Results for crystals that contain silicon: effective electron mass, minimum direct gap, effective hole mass and mean nearest-neighbour distance

The following table holds effective electron mass, minimum direct gap, effective hole mass and mean nearest-neighbour distance of 10 crystals that contain silicon, as computed with MS2 in VASP 6.6.1.

| crystal | structure | electron mass (mₑ) | minimum direct gap (eV) | hole mass (mₑ) | mean nearest-neighbour distance (Å) |
|---|---|---|---|---|---|
| Si3GeSn2 | Imm2 | 0.2 | 1.06 | 0.153 | 2.48 |
| ZnSiN2 | R3m | 0.2 | 0.89 | 0.598 | 1.77 |
| Si3Ge5Sn2 | I-4m2 | 0.2 | 0.42 | 0.119 | 2.47 |
| SiGe3O8 | Immm | 0.3 | 2.50 | 1.294 | 1.83 |
| SiC | zinc blende | 0.3 | 4.87 | 0.500 | 1.88 |
| SiGeO4 | Cmmm | 0.3 | 3.39 | 1.287 | 1.81 |
| Si3N4 | P6_3/m | 0.5 | 5.03 | 1.007 | 1.73 |
| Zr3Si5C8 | P-4 | 0.5 | 0.61 | 0.845 | 1.95 |
| Zr2HfSiO8 | C2/m | 0.7 | 2.79 | 2.395 | 1.91 |
| Hf3Si3N8 | R3 | 1.0 | 2.99 | 1.570 | 1.80 |

The effective hole mass and the effective electron mass tend to rise together here: a larger effective hole mass usually comes with a larger effective electron mass. Compare SiGe3O8 with Zr3Si5C8: the effective hole mass of SiGe3O8 is larger (1.294 mₑ against 0.845 mₑ), and still its effective electron mass is smaller, at 0.3 mₑ against 0.5 mₑ. We split the table: 3 crystals contain oxygen and average 1.659 mₑ for the effective hole mass, the remaining ones 0.685 mₑ. Among these crystals, Zr2HfSiO8 shows the largest effective hole mass (2.395 mₑ), while Si3Ge5Sn2 shows the smallest (0.119 mₑ).